### Computed band gap and formation energy of crystals that contain sodium

For 10 crystals that contain sodium, the table gives the band gap and formation energy calculated with PBEsol in VASP. The column for mean atomic mass is derived from the formula alone.

| crystal | structure | band gap (eV) | mean atomic mass (u) | formation energy (eV/atom) |
|---|---|---|---|---|
| NaMo3Se3 | P6_3/m | 0.000 | 78.3 | −0.6438 |
| NaLi5ZnGa2 | Cm | 0.000 | 29.2 | −0.1247 |
| NaInTe2 | R-3m | 0.000 | 98.3 | −0.5139 |
| KNaAgI3 | Pmm2 | 2.255 | 91.8 | −1.0756 |
| NaAuO2 | P-3m1 | 0.000 | 63.0 | −0.4302 |
| Na2Zn2S3 | P2_1/c | 2.054 | 39.0 | −0.9006 |
| NaLiTe | P4/nmm | 2.293 | 52.5 | −0.9873 |
| NaSbO2 | R-3m | 0.154 | 44.2 | −1.2893 |
| Na4Li2ZnGa2 | Cm | 0.000 | 34.5 | −0.0101 |
| NaAg4Bi2 | R-3m | 0.000 | 124.6 | −0.0332 |

With −0.0101 eV/atom, Na4Li2ZnGa2 has the highest formation energy listed, while NaSbO2 has the lowest at −1.2893 eV/atom. In most cases, the crystals whose formation energy is higher have a smaller band gap. Not every pair follows this. For NaLiTe, the formation energy is higher than for NaSbO2 (−0.9873 eV/atom against −1.2893 eV/atom), but the band gap is larger (2.293 eV against 0.154 eV). With PBEsol, calculated band gaps usually come out smaller than measured values. It remains open from these calculations whether each crystal can be made. Several of them exist only on paper.